For this exercise we calculated the mean nearest-neighbour distance and maximum atomic spin moment of 9 films that contain gallium with PBEsol, using VASP 6.6.1, and collected the results in the table.

```
crystal           crystal structure                     film  mean nearest-neighbour distance (Å)  max. spin moment of an atom (μB)
La2MnGa3Ge3(111)                  –  10 Å, Ge at the surface                                2.668                             2.910
La2MnGa6(111)                 Fm-3m                    5.1 Å                                2.613                             2.393
La2MnAl3Ga3(111)                  –  10 Å, Al at the surface                                2.616                             2.303
VGaSb(0001)                  P3_112                   11.6 Å                                2.662                             1.814
Ga2Fe5B3(001)                     –   7 Å, Ga at the surface                                2.027                             1.678
V4GaS8(001)                   F-43m                    4.8 Å                                2.267                             0.704
TiGaCo2(110)                      –   8 Å, Ga at the surface                                2.434                             0.439
Ti2GaCo3(110)                     –  12 Å, Ga at the surface                                2.426                             0.431
GaNi6Si(111)                      –   8 Å, Si at the surface                                2.425                             0.187
```

The maximum atomic spin moment ranges from 0.187 μB for GaNi6Si(111) to 2.910 μB for La2MnGa3Ge3(111). Compare the maximum atomic spin moment with the mean nearest-neighbour distance: where one is larger, the other is usually larger too.

Ga2Fe5B3(001) and Ti2GaCo3(110) go against this. The maximum atomic spin moment is larger for Ga2Fe5B3(001) (1.678 μB) than for Ti2GaCo3(110) (0.431 μB), whereas the mean nearest-neighbour distance of Ga2Fe5B3(001), 2.027 Å, is smaller than that of Ti2GaCo3(110), 2.426 Å. Another case that goes against the trend involves La2MnGa6(111) and VGaSb(0001). Although the maximum atomic spin moment of La2MnGa6(111) (2.393 μB) is larger than that of VGaSb(0001) (1.814 μB), the mean nearest-neighbour distance of La2MnGa6(111) (2.613 Å) is smaller than that of VGaSb(0001) (2.662 Å). Split the table into the 3 crystals that contain lanthanum and the rest. The mean maximum atomic spin moment is 2.535 μB in the first group and 0.875 μB in the second.